**Films with (11-20) faces: minimum direct gap and electron affinity**

For 11 films with (11-20) faces, the minimum direct gap and electron affinity were calculated with rev-vdW-DF2, using VASP. The results are given in the following table. Structural relaxation had been carried out separately, with r2SCAN, prior to these calculations.

| crystal | crystal structure | film | minimum direct gap (eV) | electron affinity (eV) |
|---|---|---|---|---|
| InSb(11-20) | wurtzite | 6.9 Å | 1.06 | 4.40 |
| GaInP2(11-20) | P3m1 | 4.0 Å | 1.93 | 3.95 |
| AlGa2As3(11-20) | P3m1 | 10.0 Å | 1.15 | 4.42 |
| Ga3AlAs4(11-20) | P3m1 | 10.0 Å | 1.28 | 4.06 |
| In2AsP(11-20) | R3m | 10.6 Å | 0.75 | 4.40 |
| ZnCdSe2(11-20) | P3m1 | 8.3 Å | 1.65 | 4.34 |
| Si2Ge3Sn(11-20) | P3m1 | 8.1 Å, H-capped | 1.15 | 3.54 |
| GeC5(11-20) | P3m1 | 8.3 Å | 0.82 | 4.56 |
| Ca2TeSe(11-20) | R3m | 9.5 Å | 2.26 | 3.09 |
| ZnCdO2(11-20) | P3m1 | 10.1 Å | 0.63 | 5.26 |
| CdGeO3(11-20) | R-3c | 5.3 Å | 1.20 | 5.21 |

The electron affinity was largest for ZnCdO2(11-20), at 5.26 eV, and smallest for Ca2TeSe(11-20), at 3.09 eV. On the whole, the electron affinity decreased as the minimum direct gap increased, so that crystals with a larger minimum direct gap mostly had a smaller electron affinity. An exception to this tendency was CdGeO3(11-20): its minimum direct gap was larger than that of In2AsP(11-20) (1.20 eV against 0.75 eV), yet its electron affinity was larger (5.21 eV against 4.40 eV). Another exception involved ZnCdSe2(11-20) and Si2Ge3Sn(11-20). Although ZnCdSe2(11-20) had the larger minimum direct gap, at 1.65 eV against 1.15 eV for Si2Ge3Sn(11-20), its electron affinity of 4.34 eV was larger than the 3.54 eV found for Si2Ge3Sn(11-20). Averaged over the 3 crystals that contain cadmium, the electron affinity was 4.94 eV, compared with 4.05 eV for the remaining crystals.